Elastic constant C12 and lattice parameter a of crystals of space group P4mm that contain nitrogen

The table lists the elastic constant C12 and lattice parameter a of 12 crystals of space group P4mm that contain nitrogen, calculated with PBEsol in the unnamed code.

| crystal | C12 (GPa) | a (Å) |
|---|---|---|
| TiTaNb2N4 | 310.94 | 3.05 |
| HfTaNb2N4 | 289.13 | 3.10 |
| ZrTaNb2N4 | 285.73 | 3.11 |
| ZrTi2NbN4 | 250.69 | 3.08 |
| TiNbCN | 244.26 | 3.07 |
| Ti3NbCN3 | 242.08 | 3.03 |
| HfV3CN3 | 235.09 | 2.98 |
| Nb2Cr2CN | 228.53 | 3.04 |
| TiVCN | 206.90 | 2.95 |
| Nb2W2CN | 192.55 | 3.12 |
| Nb2Si2CN | 171.95 | 3.14 |
| Zr2Nb2CN | 157.48 | 3.12 |

The lattice parameter a is largest for Nb2Si2CN and smallest for TiVCN, at 3.14 Å and 2.95 Å. Here the elastic constant C12 says little about the lattice parameter a.